Density and minimum optical phonon frequency across crystals that contain cadmium

Below are 8 crystals that contain cadmium with their density and minimum optical phonon frequency, calculated with LDA using Quantum ESPRESSO 7.5.

| crystal | structure | density (g/cm³) | min. optical phonon at Γ (cm⁻¹) |
|---|---|---|---|
| CdAg | Fd-3m | 10.52 | 110.62 |
| Li2CdPd | Heusler | 7.03 | 103.75 |
| Ti3CdC | Pm-3m | 6.23 | 164.24 |
| BaCdPF | P4/nmm | 5.94 | 62.94 |
| ZnCd2Te2Se | P3m1 | 5.93 | 26.27 |
| Cd2TeS | P3m1 | 5.63 | 30.19 |
| CdPbS2 | P-4m2 | 5.60 | 34.94 |
| ZnCd3S4 | P-43m | 4.89 | 53.62 |

Ordering the crystals by rising density puts them roughly in order of rising minimum optical phonon frequency too. The tendency does not hold for ZnCd2Te2Se and ZnCd3S4. With 5.93 g/cm³, ZnCd2Te2Se has a higher density than ZnCd3S4 (4.89 g/cm³), while its minimum optical phonon frequency, 26.27 cm⁻¹, is lower than that of ZnCd3S4 (53.62 cm⁻¹). The highest density belongs to CdAg (10.52 g/cm³), the lowest density to ZnCd3S4 (4.89 g/cm³). Crystals that contain sulfur (3 of them) average 5.37 g/cm³ in density, against 7.13 g/cm³ for the remainder.